**Table: mean nearest-neighbour distance and density of crystals of space group Pm**

Runs in SIESTA 5.4.2 with PBEsol gave the mean nearest-neighbour distance and density of the 9 crystals of space group Pm listed in the table. The mean atomic mass in the table was not calculated in these runs. It follows from the formula. Calculations like these do not tell whether a crystal can be made. Some of the crystals listed exist only on paper.

```
crystal      mean atomic mass (u)  mean nearest-neighbour distance (Å)  density (g/cm³)
Si5GeN8                     23.22                                1.748            3.545
YAl3N4                      28.23                                1.924            3.845
Mg3Cu5O8                    32.41                                1.948            4.652
Nb3Si5Ge4C4                 47.36                                2.130            5.669
Si5Ge3                      44.79                                2.376            3.496
Si7Sn                       39.41                                2.383            3.002
CdFeSb2S2                   79.32                                2.406            6.442
HfTiV2Si4                   55.07                                2.462            6.351
Zr4GeSb7                   107.49                                2.931            7.718
```

In most cases, a crystal with a higher mean atomic mass also showed a higher density. Against this tendency, the density of Si5Ge3 (3.496 g/cm³) was lower than that of YAl3N4 (3.845 g/cm³), even though Si5Ge3 had the higher mean atomic mass (44.79 u against 28.23 u). Why Si5Ge3 was less dense than YAl3N4 despite heavier atoms: each atom took up more room (21.277 Å³ against 12.194 Å³). With density equal to mean atomic mass over volume per atom, this was the full explanation.